## Results for crystals of space group I4/mmm: volume per atom and density

With PBE in the unnamed plane-wave code, the volume per atom and density were calculated for 11 crystals of space group I4/mmm, and the table collects the results. No calculation is needed for the mean atomic mass, which follows from the formula.

| crystal | mean atomic mass (u) | volume per atom (Å³) | density (g/cm³) |
|---|---|---|---|
| Rb4O | 71.6 | 68.08 | 1.75 |
| Rb4SbP3 | 69.6 | 44.44 | 2.60 |
| Si3Bi2Te2 | 108.2 | 29.24 | 6.14 |
| ReBi2 | 201.4 | 25.82 | 12.95 |
| Nb | 92.9 | 18.47 | 8.35 |
| SbC2 | 48.6 | 17.95 | 4.50 |
| GaP | 50.3 | 17.15 | 4.88 |
| Nb3P | 77.4 | 16.51 | 7.79 |
| WMo3 | 117.9 | 16.21 | 12.08 |
| O | 16.0 | 12.58 | 2.11 |
| B3P | 15.9 | 8.84 | 2.98 |

Where the mean atomic mass is higher, the density is mostly higher too. An exception is Rb4O: its mean atomic mass is higher than that of SbC2 (71.6 u against 48.6 u), yet its density is lower (1.75 g/cm³ against 4.50 g/cm³). Rb4O is less dense than SbC2 despite its heavier atoms, because they take up more room: 68.08 Å³ per atom against 17.95 Å³. As density is mean atomic mass over volume per atom, this accounts for the difference. The density of ReBi2, 12.95 g/cm³, is the highest in the table, and that of Rb4O, 1.75 g/cm³, is the lowest.